### Crystals of space group P-6m2 that contain tellurium compared by lattice parameter a, density and formation energy

Each row gives the calculated lattice parameter a, density and formation energy of one of 11 crystals of space group P-6m2 that contain tellurium (r2SCAN+rVV10, VASP 6.6.1).

| crystal | a (Å) | density (g/cm³) | formation energy (eV/atom) |
|---|---|---|---|
| ZrMoTe4 | 3.7363 | 6.806 | -0.5618 |
| Mo2Te2SeS | 3.3840 | 6.920 | -0.5443 |
| WMoTe2S2 | 3.3492 | 7.688 | -0.4831 |
| WTeSe | 3.4116 | 9.374 | -0.3046 |
| NbW2MoTe8 | 3.5801 | 8.334 | -0.2396 |
| ZnSnTeSe | 4.1959 | 4.714 | -0.2227 |
| Mo3SnTe8 | 3.5816 | 7.310 | -0.1800 |
| ZnSnTe2 | 4.2730 | 4.881 | -0.1753 |
| W3MoTe8 | 3.5457 | 8.938 | -0.1357 |
| SnTeS | 3.6527 | 5.805 | -0.0642 |
| ReWTe4 | 3.6193 | 9.303 | 0.0523 |

Where the density is higher, the lattice parameter a tends to be smaller. Compare ReWTe4 and Mo2Te2SeS: the density is 9.303 g/cm³ against 6.920 g/cm³, so higher for ReWTe4, but the lattice parameter a of ReWTe4, 3.6193 Å, is larger than the 3.3840 Å of Mo2Te2SeS. ZnSnTe2 has the largest lattice parameter a in the table, 4.2730 Å, and WMoTe2S2 the smallest, 3.3492 Å. Mean lattice parameter a: 3.9258 Å for the 4 crystals that contain tin, 3.5180 Å for the rest.